This memo covers 7 point defects in crystals that contain manganese. For each one the table gives density of states near the Fermi level and maximum atomic spin moment, as calculated with LDA in CP2K 2026.2. Structural relaxation was done separately and earlier, with PBE.

```json
[
  {"crystal": "KMn2As2", "crystal structure": "I4/mmm", "defect": "Cu-doped, cell of 25 atoms", "DOS within 0.4 eV of the Fermi level (states/eV per atom)": 0.554, "max. spin moment of an atom (μB)": 3.600},
  {"crystal": "MnCdO2", "crystal structure": "R-3m", "defect": "Bi-doped, cell of 28 atoms", "DOS within 0.4 eV of the Fermi level (states/eV per atom)": 0.109, "max. spin moment of an atom (μB)": 4.690},
  {"crystal": "V2MnFe", "crystal structure": "P4/mmm", "defect": "25% Cr", "DOS within 0.4 eV of the Fermi level (states/eV per atom)": 0.787, "max. spin moment of an atom (μB)": 0.547},
  {"crystal": "MnSn2", "crystal structure": "I4/mcm", "defect": "12.5% Mo", "DOS within 0.4 eV of the Fermi level (states/eV per atom)": 0.659, "max. spin moment of an atom (μB)": 3.134},
  {"crystal": "Mn2Al2GaGe", "crystal structure": "P4mm", "defect": "Ga vacancy, cell of 23 atoms", "DOS within 0.4 eV of the Fermi level (states/eV per atom)": 0.546, "max. spin moment of an atom (μB)": 2.470},
  {"crystal": "MnIn2FeO6", "crystal structure": "P-6m2", "defect": "In vacancy, cell of 29 atoms", "DOS within 0.4 eV of the Fermi level (states/eV per atom)": 0.256, "max. spin moment of an atom (μB)": 3.556},
  {"crystal": "MnNiCu2As2", "crystal structure": "P2_1/m", "defect": "12.5% Sb", "DOS within 0.4 eV of the Fermi level (states/eV per atom)": 0.484, "max. spin moment of an atom (μB)": 3.818}
]
```

Sorting by maximum atomic spin moment mostly sorts by density of states near the Fermi level in reverse: crystals with a larger maximum atomic spin moment generally show a lower density of states near the Fermi level. Compare Cu-doped KMn2As2 with the Ga vacancy in Mn2Al2GaGe: Cu-doped KMn2As2 has the larger maximum atomic spin moment, 3.600 μB against 2.470 μB, and still its density of states near the Fermi level is higher, 0.554 states/eV per atom against 0.546 states/eV per atom.